For 6 point defects in crystals that contain sodium, the table gives the defect formation energy and outward shift of the neighbours that PBEsol calculations in the unnamed code yield.

```
crystal  crystal structure                                             defect  defect formation energy (eV)  mean outward shift of neighbours (Å)
NaSb                P2_1/c  Na-on-Sb antisite (site 2 of 2), cell of 32 atoms                           1.1                                 0.146
Na3Bi             P6_3/mmc                       Bi vacancy, cell of 23 atoms                           1.5                                 0.139
NaPt3B              P6/mmm                        B vacancy, cell of 29 atoms                           2.0                                −0.046
NaMgBO3               C2/c          O vacancy (5-fold site), cell of 35 atoms                           6.4                                −0.178
NaHO                P2_1/m                        H vacancy, cell of 23 atoms                           3.0                                −0.199
NaSn2                 C2/m         Sn vacancy (site 5 of 5), cell of 23 atoms                           1.0                                −0.234
```

The outward shift of the neighbours does not follow the defect formation energy in any clear way here. The smallest outward shift of the neighbours belongs to the Sn vacancy in NaSn2 (−0.234 Å), the largest outward shift of the neighbours to the Na-on-Sb antisite in NaSb (0.146 Å).

All defects here carry no charge, and their energies assume that atoms are exchanged with the pure elements.